The table below lists the band gap, volume per atom and density of 8 crystals of three elements. All values were calculated with HSE03 in VASP.

```
crystal,band gap (eV),volume per atom (Å³),density (g/cm³)
AlAgTe2 (P3m1),0.388,26.932,6.012
CuBiS2 (I-42d),0.946,24.754,5.646
CuInS2 (I-42d),1.095,21.638,4.652
AlAgSe2 (P3m1),1.673,21.436,5.670
AlAgS2 (P3m1),2.633,18.373,4.496
Sc3InN4 (Cmmm),1.641,11.684,5.431
AlAgO2 (P3m1),2.460,10.704,6.471
HfSiO4 (I4_1/amd),6.930,10.673,7.016
```

The band gap ranges from 0.388 eV for AlAgTe2 up to 6.930 eV for HfSiO4. When the crystals are compared, those with a larger band gap usually show a smaller volume per atom, though there may be exceptions. AlAgSe2 and Sc3InN4 go against this tendency. AlAgSe2 has the larger band gap of the two (1.673 eV against 1.641 eV), but its volume per atom (21.436 Å³) is larger than that of Sc3InN4 (11.684 Å³). AlAgSe2 and Sc3InN4 are almost equal in band gap, at 1.673 eV and 1.641 eV, yet they differ clearly in volume per atom, which is 21.436 Å³ for AlAgSe2 and 11.684 Å³ for Sc3InN4.